This entry collects outward shift of the neighbours and maximum shift of a host atom for 10 phosphorus vacancies. None of the values is measured: I calculated all of them in UPET with PET-OMat-S+D3(BJ).

| crystal | crystal structure | defect | mean outward shift of neighbours (Å) | max. shift of a host atom (Å) |
|---|---|---|---|---|
| Al4GaP5 | R3m | P vacancy (site 3 of 5), cell of 29 atoms | −0.176 | 0.20 |
| Ga5InP6 | P3m1 | P vacancy (site 1 of 6), cell of 35 atoms | −0.194 | 0.21 |
| AlIn3P4 | Pmm2 | P vacancy (next to 4 In), cell of 31 atoms | −0.235 | 0.28 |
| AlGa3AsP3 | R3m | P vacancy (site 2 of 3), cell of 31 atoms | −0.149 | 0.33 |
| CuP2 | P2_1/c | P vacancy (4-fold site), cell of 23 atoms | −0.082 | 0.41 |
| Ga5As3P2 | Imm2 | P vacancy, cell of 29 atoms | −0.205 | 0.54 |
| Ga5SbAsP3 | R3m | P vacancy (site 3 of 3), cell of 29 atoms | −0.262 | 0.55 |
| In2AsP | P3m1 | P vacancy, cell of 35 atoms | −0.204 | 0.67 |
| Ga2AsP | P3m1 | P vacancy, cell of 35 atoms | −0.189 | 0.68 |
| Al4SbP3 | Amm2 | P vacancy (site 1 of 2), cell of 31 atoms | −0.091 | 0.75 |

No crystal here exceeds the outward shift of the neighbours of the P vacancy in CuP2, which is −0.082 Å, and none falls below that of the P vacancy in Ga5SbAsP3, which is −0.262 Å. I find no clear connection between outward shift of the neighbours and maximum shift of a host atom among these crystals.